**Calculated volume per atom, density of states near the Fermi level, formation energy and density of crystals of space group Amm2 that contain silicon**

The table below lists the volume per atom, density of states near the Fermi level, formation energy and density of 14 crystals of space group Amm2 that contain silicon, all calculated with PBEsol in GPAW 26.7.0.

<table>
<tr><th>crystal</th><th>volume per atom (Å³)</th><th>DOS within 0.2 eV of the Fermi level (states/eV per atom)</th><th>formation energy (eV/atom)</th><th>density (g/cm³)</th></tr>
<tr><td>Si2Ge3Sn2C</td><td>21.3</td><td>0.20</td><td>0.336</td><td>5.10</td></tr>
<tr><td>ZrTiSi4</td><td>15.2</td><td>0.23</td><td>−0.704</td><td>4.59</td></tr>
<tr><td>TaMoSi3Ge</td><td>14.3</td><td>0.27</td><td>−0.452</td><td>8.42</td></tr>
<tr><td>VWSi2Ge2</td><td>13.9</td><td>0.35</td><td>−0.293</td><td>8.71</td></tr>
<tr><td>Zr3Ru2MoSi3</td><td>15.8</td><td>0.35</td><td>−0.920</td><td>7.67</td></tr>
<tr><td>Ti2AlSi3</td><td>14.4</td><td>0.36</td><td>−0.633</td><td>3.99</td></tr>
<tr><td>Zr3Ru2WSi3</td><td>15.8</td><td>0.38</td><td>−0.880</td><td>8.68</td></tr>
<tr><td>TaPtSi4</td><td>14.4</td><td>0.45</td><td>−0.222</td><td>9.40</td></tr>
<tr><td>Cu4SiGeSb4</td><td>19.7</td><td>0.45</td><td>0.279</td><td>7.09</td></tr>
<tr><td>TiWSi4</td><td>13.8</td><td>0.53</td><td>−0.316</td><td>6.88</td></tr>
<tr><td>Pd3PtRu2Si3</td><td>14.0</td><td>0.55</td><td>−0.543</td><td>10.57</td></tr>
<tr><td>NbWSi4</td><td>14.1</td><td>0.58</td><td>−0.265</td><td>7.62</td></tr>
<tr><td>Ti2VSi3</td><td>13.7</td><td>0.66</td><td>−0.564</td><td>4.66</td></tr>
<tr><td>MnWSi2</td><td>13.0</td><td>0.66</td><td>−0.133</td><td>9.45</td></tr>
</table>

At one end of the range stands Si2Ge3Sn2C, with a volume per atom of 21.3 Å³, and at the other MnWSi2, with 13.0 Å³. A higher density of states near the Fermi level generally goes along with a smaller volume per atom in this set.

An example of an exception is provided by Cu4SiGeSb4 and TaMoSi3Ge. The density of states near the Fermi level is higher for Cu4SiGeSb4 (0.45 states/eV per atom) than for TaMoSi3Ge (0.27 states/eV per atom), but the volume per atom is larger for Cu4SiGeSb4, at 19.7 Å³ against 14.3 Å³. The mean volume per atom is 17.3 Å³ among the 4 crystals that contain germanium and 14.4 Å³ among the remaining ones.